Elastic constant C11 and Debye temperature for a set of crystals that contain arsenic

The table below lists the elastic constant C11 and Debye temperature of 20 crystals that contain arsenic. All values were calculated with optB88-vdW in CP2K 2026.2.

| crystal | C11 (GPa) | elastic Debye temperature (K) |
|---|---|---|
| TaAs (I4_1md) | 276 | 346.33 |
| GaAs (zinc blende) | 94 | 313.72 |
| Al2SbAs (R3m) | 107 | 330.05 |
| AlInSbAs (P3m1) | 85 | 247.67 |
| AlAs (zinc blende) | 106 | 392.63 |
| Al3BAs2P2 (P3m1) | 149 | 485.48 |
| AlInAsP (P3m1) | 109 | 322.74 |
| NbAs (I4_1md) | 259 | 407.08 |
| CdPbAs2 (I-42d) | 55 | 173.93 |
| CdGeAs2 (I-42d) | 76 | 243.12 |
| SrCa2As2 (P-3m1) | 71 | 269.35 |
| Al3As2P (I-4m2) | 140 | 434.59 |
| AlIn2Sb2As (I-4m2) | 78 | 224.07 |
| In2SbAs (R3m) | 70 | 199.24 |
| GaAlAs2 (P-4m2) | 125 | 351.68 |
| TaAs (WC type) | 237 | 371.83 |
| Al4As3P (P-43m) | 111 | 424.09 |
| AlGa2As2P (I-4m2) | 132 | 373.57 |
| AgAsN2 (I-42d) | 170 | 348.26 |
| AlGaInAs3 (P3m1) | 104 | 295.60 |

The elastic constant C11 ranges from 55 GPa for CdPbAs2 to 276 GPa for TaAs (I4_1md). Where the elastic constant C11 is higher, the Debye temperature is mostly higher too. TaAs (I4_1md) and Al4As3P run against this tendency. TaAs (I4_1md) has the higher elastic constant C11 (276 GPa against 111 GPa), yet its Debye temperature is lower (346.33 K against 424.09 K).